**Calculated band gaps of crystals that contain silicon**

Listed below are 13 crystals that contain silicon together with their band gaps. These values were obtained from HSE06@PBE calculations in GPAW. All crystal structures had been relaxed with PBEsol before the present calculations were made. The mean atomic mass is not a calculated result. It follows directly from the chemical formula.

```
crystal     structure  band gap (eV)  mean atomic mass (u)
Hf3SiGe2N8       C2/m          2.331                    59
HfSiO4          P-4m2          4.011                    45
HfSiO4             P2          6.484                    45
SiGe3Sn2N8         Cm          2.333                    43
Ga4SiSnO10       Amm2          4.003                    37
SiGe5N8          R-3m          3.397                    36
SiGe2SnO8        P2/m          3.594                    35
ZrSi2GeO8        Cmm2          4.433                    29
K2SiO3         Cmc2_1          5.581                    26
NaSi2N3        Cmc2_1          5.709                    20
Mg2SiO4          Imma          6.612                    20
LiAlSi2O6        C2/c          7.440                    19
Li2Si2O5         Ccc2          7.075                    17
```

The largest band gap in the table belongs to LiAlSi2O6 (7.440 eV). The smallest belongs to Hf3SiGe2N8 (2.331 eV). A tendency is apparent: where the band gap is larger, the mean atomic mass is usually lower.

This does not hold for HfSiO4 (P2) and SiGe2SnO8. The band gap is 6.484 eV for HfSiO4 (P2) and 3.594 eV for SiGe2SnO8, whereas the mean atomic mass is 45 u for HfSiO4 (P2) and 35 u for SiGe2SnO8, so that the mean atomic mass of HfSiO4 (P2) is higher. The comparison of HfSiO4 (P-4m2) with SiGe5N8 also runs counter to the tendency, since HfSiO4 (P-4m2) has a larger band gap than SiGe5N8, 4.011 eV against 3.397 eV, but its mean atomic mass of 45 u is higher than the 36 u found for SiGe5N8. The 5 crystals that contain germanium have a mean band gap of 3.218 eV, compared with 5.864 eV for the remaining crystals. The band gap is nearly the same for HfSiO4 (P2) and Mg2SiO4 (6.484 eV and 6.612 eV), but their mean atomic masses differ clearly, at 45 u and 20 u.